## Table of change in volume per atom and distance to the site's neighbours for point defects in crystals that contain strontium

This table summarises the change in volume per atom and distance to the site's neighbours of 8 point defects in crystals that contain strontium. Each value comes from a PET-OMat-S+D3(BJ) calculation run in UPET 0.3.1.

```
crystal,crystal structure,defect,change in volume (%),mean distance to neighbours (Å)
Sr2SiCN4,C2/m,"Sb-doped, cell of 32 atoms",0.223,1.92
Sr2GeO4,Ama2,"F-doped, cell of 42 atoms",-0.089,1.96
SrSnO3,R-3,"V-doped, cell of 30 atoms",-1.929,2.01
SrCu2O2,I4_1/amd,25% Cd,15.306,2.30
Sr2ZrHfO6,I4/m,"Ca-doped, cell of 30 atoms",-0.921,2.68
Sr2ZrSnO6,I4/m,"Ba-doped, cell of 30 atoms",1.256,2.81
BaSrO2,P-6m2,"P-doped, cell of 36 atoms",3.737,2.90
Sr,fcc,"Ca-doped, cell of 27 atoms",-0.943,4.15
```

Sorting by change in volume per atom does not bring the distance to the site's neighbours into any recognisable order. The largest change in volume per atom in the table belongs to SrCu2O2 with 25% Cd, at 15.306 %, and the smallest to V-doped SrSnO3, at -1.929 %.